For 13 point defects in crystals that contain carbon, substitution energy and distance to the site's neighbours were calculated with MACE-MPA-0 using MACE and are tabulated below.

```
crystal,crystal structure,defect,substitution energy (eV),mean distance to neighbours (Å)
Ti2SnC,P6_3/mmc,"Ga-doped, cell of 32 atoms",-0.1,3.04
SrHfCO,R3m,"N-doped, cell of 28 atoms",3.1,2.46
Zr2CN,R-3m,"O-doped, cell of 28 atoms",-1.9,2.39
Ti4AlGaC2,P-6m2,"Si-doped, cell of 32 atoms",3.5,2.34
Hf3C2N,I4/mmm,"Nb-doped, cell of 30 atoms",1.6,2.29
Hf4TiC5,R-3m,"Nb-doped, cell of 30 atoms",0.8,2.28
HfTi3CN3,R3m,"Nb-doped, +4.5% biaxial strain in the (0001) plane, cell of 32 atoms",1.4,2.24
HfTaNbC3,I4mm,"W-doped, cell of 30 atoms",1.2,2.24
Nb2C,CdI2 type,"Ti-doped, cell of 27 atoms",-0.3,2.16
GeC7,P-43m,"Ca-doped, cell of 64 atoms",4.0,2.08
Si5C,P2/m,"As-doped, cell of 24 atoms",-1.1,2.05
SiC,P6_3mc,"Fe-doped, cell of 32 atoms",2.8,1.93
MoSi3C4,Cm,"P-doped, cell of 32 atoms",1.2,1.85
```

The distance to the site's neighbours ranges from 1.85 Å for P-doped MoSi3C4 to 3.04 Å for Ga-doped Ti2SnC. The distance to the site's neighbours does not follow the substitution energy in any clear way here.